Volume per atom, density and Young's modulus for a set of crystals of four elements

Here you will find 17 crystals of four elements, each with its volume per atom, density and Young's modulus. None of these values are measured. They come from GFN1-xTB calculations run in tblite 0.8.0.

\begin{tabular}{lrrr}
\hline
crystal & volume per atom (Å³) & density (g/cm³) & Young's modulus (GPa) \\
\hline
HfSi4GeN8 (I-4) & 11.31 & 4.989 & 163.29 \\
HfSi4PbN8 (P1) & 12.08 & 5.989 & 132.84 \\
Co6NiPtSi8 (R3) & 12.11 & 7.132 & 147.94 \\
Co6PdPtSi8 (R3) & 12.42 & 7.354 & 144.57 \\
B4SbAsP2 (Pmm2) & 13.29 & 4.714 & 275.31 \\
Si10GeSnC8 (P1) & 13.40 & 3.522 & 223.71 \\
Si3GeSnC3 (Pmm2) & 13.76 & 4.701 & 215.85 \\
TaWMo2S8 (P-6m2) & 17.34 & 6.488 & 68.39 \\
TaWMo2Se8 (Pmm2) & 19.07 & 8.622 & 71.95 \\
Al4GaAsP4 (I-4) & 21.60 & 2.894 & 93.07 \\
Al4SbAs2P (P-42m) & 22.38 & 3.808 & 67.88 \\
Al2Ga3InP6 (Pm) & 22.54 & 3.462 & 92.49 \\
AlGaInP3 (C222\_1) & 23.14 & 3.641 & 87.89 \\
Al2GaIn2P5 (Cm) & 23.30 & 3.622 & 85.28 \\
AlGa8InAs10 (P-4) & 23.90 & 5.034 & 67.55 \\
AlGaIn3P5 (C222\_1) & 24.43 & 4.051 & 78.42 \\
Si2Ge3Sn6Pb (C2) & 29.44 & 5.610 & 51.13 \\
\hline
\end{tabular}

Of the crystals listed, B4SbAsP2 has the highest Young's modulus (275.31 GPa) and Si2Ge3Sn6Pb the lowest (51.13 GPa). The volume per atom and the Young's modulus mostly move in opposite directions: a larger volume per atom usually comes with a lower Young's modulus. Si10GeSnC8 and HfSi4PbN8 go against this tendency. Si10GeSnC8 has the larger volume per atom of the two (13.40 Å³ against 12.08 Å³), yet its Young's modulus (223.71 GPa) is higher than that of HfSi4PbN8 (132.84 GPa). Averaging the Young's modulus over the 7 crystals that contain aluminium gives 81.80 GPa. The same average over the other crystals gives 149.50 GPa. These results do not establish that every crystal in the set can be made, and some of them exist only on paper.